Listed here are 9 crystals of space group P4/mmm together with their minimum direct gaps, which were computed with HSE06@PBE using GPAW 26.7.0. The geometries were taken from an earlier relaxation with PBEsol. The column of mean atomic masses is taken from the formulas and does not come from the calculations.

```
crystal,minimum direct gap (eV),mean atomic mass (u)
YBi2O4F,2.54,74
NbInGe2O6,2.87,45
RbBr2Cl,2.89,70
K2CdPbCl6,3.03,61
BaSn2PbO6,3.60,68
BaZrAl2O6,4.08,38
SrZrAl2O6,4.33,33
CaZrAl2O6,4.45,28
MgZrAl2O6,4.69,27
```

At one end of the range stands MgZrAl2O6, whose minimum direct gap of 4.69 eV is the largest in the table, and at the other end YBi2O4F, with 2.54 eV. In general, a larger minimum direct gap goes along with a lower mean atomic mass in this set. This is not without exceptions. BaSn2PbO6, whose minimum direct gap of 3.60 eV is larger than that of NbInGe2O6 (2.87 eV), has a mean atomic mass of 68 u, which is higher than the 45 u of NbInGe2O6.